**Minimum direct gaps for a set of crystals that contain rubidium**

We ran HSE06 calculations in the unnamed code for 9 crystals that contain rubidium and report their minimum direct gaps in the following table. The geometries used here come from an earlier relaxation with PBEsol. The mean atomic mass is not a result of the calculations. It follows directly from the formula.

| crystal | structure | mean atomic mass (u) | minimum direct gap (eV) |
|---|---|---|---|
| RbTlTe | Pnma | 139.1 | 2.0 |
| CsRbPb2Br6 | Pmn2_1 | 111.2 | 3.8 |
| RbGeI3 | cubic perovskite | 107.8 | 0.5 |
| CsRbPb2Cl6 | Pmn2_1 | 84.5 | 4.4 |
| Rb2SnCl6 | Fm-3m | 55.8 | 3.8 |
| Rb2Ag2SiGeO6 | C2 | 48.6 | 2.9 |
| RbSeCF3 | P2_1/c | 38.9 | 4.9 |
| RbCuH2O2 | C2 | 30.5 | 4.5 |
| RbCOF3 | P2_1/c | 28.4 | 8.2 |

At the top of the range in minimum direct gap sits RbCOF3 with 8.2 eV, and at the bottom RbGeI3 with 0.5 eV. As a rule, the mean atomic mass tends to be lower where the minimum direct gap is larger. Compare CsRbPb2Cl6 and Rb2Ag2SiGeO6: CsRbPb2Cl6 has a larger minimum direct gap, 4.4 eV against 2.9 eV, and still its mean atomic mass of 84.5 u is higher than the 48.6 u of Rb2Ag2SiGeO6. The mean minimum direct gap is 5.2 eV among the 3 crystals that contain oxygen and 3.2 eV among all others.